The following table summarises the maximum atomic spin moment and gap between filled and empty levels of 11 point defects in crystals that contain oxygen, each calculated with mBJ as implemented in VASP. The geometries entering these calculations come from a prior relaxation with PBEsol.

| crystal | crystal structure | defect | max. spin moment of an atom (μB) | gap between filled and empty levels (eV) |
|---|---|---|---|---|
| TaNbO5 | Pm | 20% N | 0.6 | 0.00 |
| AlGaO3 | Cm | 25% Pb | 0.2 | 0.25 |
| GeSnO4 | Pmn2_1 | Sn vacancy, cell of 23 atoms | 0.8 | 1.07 |
| BaSrTi2O6 | I4mm | 16.7% N | 0.6 | 1.05 |
| Li2ZrTeO6 | R3 | Zr vacancy, cell of 39 atoms | 0.7 | 0.00 |
| Al3GaO6 | R3 | Zn-doped, cell of 40 atoms | 0.1 | 0.00 |
| TiMnO3 | R-3 | Ti-on-Mn antisite, cell of 40 atoms | 4.4 | 0.00 |
| HfO2 | P2_12_12 | 12.5% N | 0.6 | 3.56 |
| NiO | R-3m | Cr-doped, cell of 28 atoms | 3.2 | 0.00 |
| MnHO2 | P2_1/c | 25% Zn | 3.6 | 1.11 |
| Si2N2O | Cmc2_1 | S-doped, cell of 30 atoms | 0.3 | 3.01 |

In this table, the gap between filled and empty levels and the maximum atomic spin moment show no clear relation to each other.